This table gives the elastic constant C44 and elastic constant C11 of 14 crystals of space group F-43m. The values come from PET-OMat-S calculations run in UPET.

```
crystal   C44 (GPa)  C11 (GPa)
LuYMgAl          60      73.12
CuAgAuSn         18      73.76
Cu2AgSn          22      81.90
FeCoNiPb          6      99.39
MnNiRhPb         49     102.15
GdMgFe4          54     110.51
AlFeNiPt         77     121.38
ErAg4Re          37     139.74
AlNiCuPt         95     154.29
MnInNiIr         81     155.85
HfTiFe4          76     194.54
SmScIr4          95     276.93
ZrInIr4          80     285.63
TaCo4W          131     368.18
```

The elastic constant C11 ranges from 73.12 GPa for LuYMgAl to 368.18 GPa for TaCo4W. Crystals with a higher elastic constant C44 mostly have a higher elastic constant C11 as well. This is a tendency, and exceptions occur.

LuYMgAl and FeCoNiPb go against this tendency. LuYMgAl has the higher elastic constant C44 of the two (60 GPa against 6 GPa). Yet its elastic constant C11 is lower (73.12 GPa against 99.39 GPa). The mean elastic constant C11 is 239.47 GPa for the 3 crystals that contain iridium. It is 138.09 GPa for the remaining crystals.